Calculations with PBEsol in the unnamed code gave the density of states near the Fermi level, Young's modulus, longitudinal speed of sound and bulk modulus listed here. The table holds 17 crystals of space group Cmmm.

| crystal | DOS within 0.2 eV of the Fermi level (states/eV per atom) | Young's modulus (GPa) | longitudinal speed of sound (km/s) | bulk modulus (GPa) |
|---|---|---|---|---|
| In3Ni2Au | 0.500 | 119 | 4.2 | 112.42 |
| In3Ni2Ag | 0.504 | 113 | 4.3 | 103.49 |
| ZrW | 1.187 | 135 | 4.4 | 180.41 |
| Ta2SiGe | 0.411 | 215 | 4.9 | 183.56 |
| Ta2S5 | 0.532 | 97 | 5.0 | 81.25 |
| Pd2Ru3Si3Ge2 | 0.315 | 170 | 5.7 | 218.72 |
| Mo2SiGe | 0.812 | 160 | 5.8 | 199.83 |
| ZrHf3N4 | 0.319 | 410 | 6.4 | 280.05 |
| Al7Ru | 0.467 | 108 | 6.5 | 116.28 |
| ZrHfCo4Si4 | 0.511 | 296 | 6.8 | 203.23 |
| ZrTaCo4Si4 | 0.463 | 302 | 6.8 | 216.28 |
| VIrO4 | 0.576 | 249 | 6.9 | 275.30 |
| Ta3NbC4 | 0.331 | 553 | 7.0 | 338.71 |
| TaNbO4 | 0.481 | 271 | 7.0 | 260.04 |
| AlMo2B2 | 0.389 | 363 | 7.8 | 250.03 |
| LiNb2O5 | 0.198 | 207 | 7.9 | 190.82 |
| Y3TiN4 | 0.191 | 340 | 8.0 | 193.95 |

Ta3NbC4 has the highest Young's modulus, at 553 GPa. Ta2S5 has the lowest, at 97 GPa. As a rule, a higher bulk modulus comes with a higher Young's modulus. The rule is not strict. Pd2Ru3Si3Ge2 and Y3TiN4 are one exception. The bulk modulus of Pd2Ru3Si3Ge2 is higher (218.72 GPa against 193.95 GPa). But its Young's modulus is lower (170 GPa against 340 GPa). Compare also Mo2SiGe with Ta2SiGe. The bulk modulus is higher for Mo2SiGe (199.83 GPa) than for Ta2SiGe (183.56 GPa). The Young's modulus of Mo2SiGe (160 GPa) is nevertheless lower than that of Ta2SiGe (215 GPa). 3 crystals here contain niobium. Their mean Young's modulus is 344 GPa. For the others, it is 220 GPa. These results say nothing about whether each crystal can be made. Some of them exist only on paper.